# Maximum zone-centre phonon frequency without LO shift and mean nearest-neighbour distance in crystals that contain titanium, calculated values

The table holds 11 crystals that contain titanium. It lists their maximum zone-centre phonon frequency without LO shift and mean nearest-neighbour distance. SevenNet was used to compute these with SevenNet-0. Mean atomic mass is taken from the formula. It is not part of the computed results.

```
crystal     structure  max. phonon at Γ, no LO shift (cm⁻¹)  mean atomic mass (u)  mean nearest-neighbour distance (Å)
TiO2             Pbca                                799.49                 26.62                               1.8859
TiGeN2O            Cc                                832.09                 32.90                               1.8108
TiSe2O6        P2_1/c                                849.66                 33.53                               1.7522
TiS         NiAs type                                391.04                 39.96                               2.4809
La2ScTiO6         R-3                                585.02                 46.66                               2.1059
Ti6TaVC4           Cm                                643.24                 47.26                               2.0885
Ti2NbPbO6         R32                                583.40                 49.18                               2.0474
Ba3Ti2SnO9       Pmm2                                673.05                 51.36                               2.1341
TiMo        CsCl type                                154.15                 71.91                               2.7393
Gd3TiC          Pm-3m                                346.74                106.33                               2.7107
TiPt2            Cmmm                                228.85                146.01                               2.7138
```

Crystals with a larger mean nearest-neighbour distance mostly have a lower maximum zone-centre phonon frequency without LO shift. This is a tendency, not a strict rule. An exception: Ba3Ti2SnO9 has a mean nearest-neighbour distance of 2.1341 Å, above the 2.0474 Å of Ti2NbPbO6. Its maximum zone-centre phonon frequency without LO shift, 673.05 cm⁻¹, is higher than the 583.40 cm⁻¹ of Ti2NbPbO6. The maximum zone-centre phonon frequency without LO shift ranges from 154.15 cm⁻¹ to 849.66 cm⁻¹. The low end is TiMo. The high end is TiSe2O6. Among the crystals here, 6 contain oxygen. For these, the maximum zone-centre phonon frequency without LO shift averages 720.45 cm⁻¹. For all others it averages 352.80 cm⁻¹.